Calculated lattice parameter a, density and density of states near the Fermi level of crystals of space group P3m1 that contain selenium

What follows is a table of 10 crystals of space group P3m1 that contain selenium together with their lattice parameter a, density and density of states near the Fermi level. The values are not measured but calculated, using rev-vdW-DF2 as implemented in VASP. The mean atomic mass is listed alongside the calculated values, although it follows simply from the composition given by the formula.

```json
[
  {"crystal": "TaMoTeSe3", "a (Å)": 3.4309, "mean atomic mass (u)": 107, "density (g/cm³)": 7.89, "DOS within 0.2 eV of the Fermi level (states/eV per atom)": 0.598},
  {"crystal": "ReMoTeSe3", "a (Å)": 3.4113, "mean atomic mass (u)": 108, "density (g/cm³)": 8.21, "DOS within 0.2 eV of the Fermi level (states/eV per atom)": 0.575},
  {"crystal": "Pt2TeSe3", "a (Å)": 3.6646, "mean atomic mass (u)": 126, "density (g/cm³)": 9.47, "DOS within 0.2 eV of the Fermi level (states/eV per atom)": 0.553},
  {"crystal": "TaWTe2Se2", "a (Å)": 3.4902, "mean atomic mass (u)": 130, "density (g/cm³)": 9.09, "DOS within 0.2 eV of the Fermi level (states/eV per atom)": 0.537},
  {"crystal": "ZrWTe2Se2", "a (Å)": 3.5665, "mean atomic mass (u)": 115, "density (g/cm³)": 7.61, "DOS within 0.2 eV of the Fermi level (states/eV per atom)": 0.438},
  {"crystal": "GaIn2SeS3", "a (Å)": 3.9805, "mean atomic mass (u)": 68, "density (g/cm³)": 4.47, "DOS within 0.2 eV of the Fermi level (states/eV per atom)": 0.432},
  {"crystal": "ReSn2Se3S3", "a (Å)": 3.6803, "mean atomic mass (u)": 84, "density (g/cm³)": 6.12, "DOS within 0.2 eV of the Fermi level (states/eV per atom)": 0.415},
  {"crystal": "ZrVSnSe6", "a (Å)": 3.7063, "mean atomic mass (u)": 82, "density (g/cm³)": 5.71, "DOS within 0.2 eV of the Fermi level (states/eV per atom)": 0.379},
  {"crystal": "Hg2SnTe2Se", "a (Å)": 4.3106, "mean atomic mass (u)": 142, "density (g/cm³)": 8.50, "DOS within 0.2 eV of the Fermi level (states/eV per atom)": 0.282},
  {"crystal": "Hf2TiSe5S", "a (Å)": 3.6479, "mean atomic mass (u)": 92, "density (g/cm³)": 6.59, "DOS within 0.2 eV of the Fermi level (states/eV per atom)": 0.143}
]
```

Among these crystals the lattice parameter a is largest for Hg2SnTe2Se, at 4.3106 Å, and smallest for ReMoTeSe3, at 3.4113 Å. The density of states near the Fermi level and the lattice parameter a tend to run in opposite directions: where the density of states near the Fermi level is higher, the lattice parameter a is mostly smaller. A departure from this tendency is seen for GaIn2SeS3 and Hf2TiSe5S. Of the two, GaIn2SeS3 has the higher density of states near the Fermi level, 0.432 states/eV per atom compared with 0.143 states/eV per atom, whereas its lattice parameter a, 3.9805 Å, is larger than the 3.6479 Å of Hf2TiSe5S. A mean lattice parameter a of 3.8991 Å is found for the 3 crystals that contain tin, and of 3.5988 Å for the rest.